# Minimum direct gap and formation energy of crystals that contain oxygen

In this exercise we look at 13 crystals that contain oxygen. Their minimum direct gap and formation energy were calculated with PBE, using SIESTA, and are listed in the table.

| crystal | minimum direct gap (eV) | formation energy (eV/atom) |
|---|---|---|
| AlBiO3 (cubic perovskite) | 1.9 | -2.046 |
| TiO2 (C2/m) | 2.9 | -3.212 |
| LuTaO4 (P2/c) | 4.3 | -3.390 |
| WO3 (ReO3 type) | 1.6 | -2.153 |
| WMoO6 (P4cc) | 0.8 | -2.134 |
| Na2SiO3 (Cmc2_1) | 4.2 | -2.339 |
| Sr2ScNbO6 (Amm2) | 1.7 | -3.271 |
| Zr2SiGeO8 (Cmmm) | 1.0 | -2.610 |
| MgCd2O3 (Cmc2_1) | 0.8 | -1.691 |
| Ca2Sc2O5 (Ima2) | 3.7 | -3.336 |
| SrHfAl2O6 (P-3m1) | 2.8 | -3.092 |
| ZrTiO4 (P2/c) | 2.8 | -3.278 |
| SrZrTiPbO6 (F-43m) | 2.4 | -2.963 |

On the whole, the minimum direct gap is smaller where the formation energy is higher. Na2SiO3 goes against this tendency. Its formation energy is higher than that of Sr2ScNbO6 (-2.339 eV/atom against -3.271 eV/atom), yet its minimum direct gap, 4.2 eV, is larger than the 1.7 eV of Sr2ScNbO6. Sr2ScNbO6 and Ca2Sc2O5 have nearly the same formation energy (-3.271 eV/atom and -3.336 eV/atom), but clearly different values of minimum direct gap: 1.7 eV and 3.7 eV.